**Computed band gap and ionisation energy for a set of films that contain gallium**

We calculate the band gap and ionisation energy of 13 films that contain gallium with PBE+D3, using CP2K 2026.2, and collect the results in the table below. The crystal structures were relaxed with PBEsol before these calculations.

| crystal | crystal structure | film | band gap (eV) | ionisation energy (eV) |
|---|---|---|---|---|
| Al2Ga3P5(11-20) | R3m | 7.7 Å | 1.3 | 5.66 |
| GaAlSb2(100) | P-4m2 | 19.6 Å | 0.6 | 4.61 |
| GaIn2As3(100) | Imm2 | 4.2 Å | 1.5 | 5.12 |
| GaAs(11-20) | wurtzite | 12.0 Å | 1.2 | 4.86 |
| Ga2In3As2P3(11-20) | R3m | 8.2 Å | 1.2 | 5.17 |
| GaInSb2(11-20) | P3m1 | 8.9 Å | 0.9 | 4.68 |
| GaIn4As3P2(11-20) | R3m | 6.3 Å | 0.5 | 5.03 |
| Ga4InSb5(11-20) | R3m | 8.8 Å | 0.6 | 4.49 |
| GaP(110) | zinc blende | 9.6 Å | 1.0 | 5.36 |
| Ga2O3(0001) | R-3c | 4.5 Å | 2.4 | 6.25 |
| BaLiGaP2(100) | I-4m2 | 4.0 Å | 1.0 | 3.65 |
| GaAlN2(010) | Cm | 7.9 Å | 2.3 | 5.73 |
| AlGaO3(100) | C2/m | 17.7 Å | 3.3 | 7.22 |

The band gap ranges from 0.5 eV for GaIn4As3P2(11-20) up to 3.3 eV for AlGaO3(100). In general, a higher ionisation energy goes with a larger band gap in this table. GaIn4As3P2(11-20) and BaLiGaP2(100) go against the tendency. The ionisation energy of GaIn4As3P2(11-20) is higher (5.03 eV, compared with 3.65 eV), and still its band gap is smaller: 0.5 eV compared with 1.0 eV. If you average the band gap over the 3 crystals that contain antimony, you get 0.7 eV. For the remaining crystals you get 1.6 eV.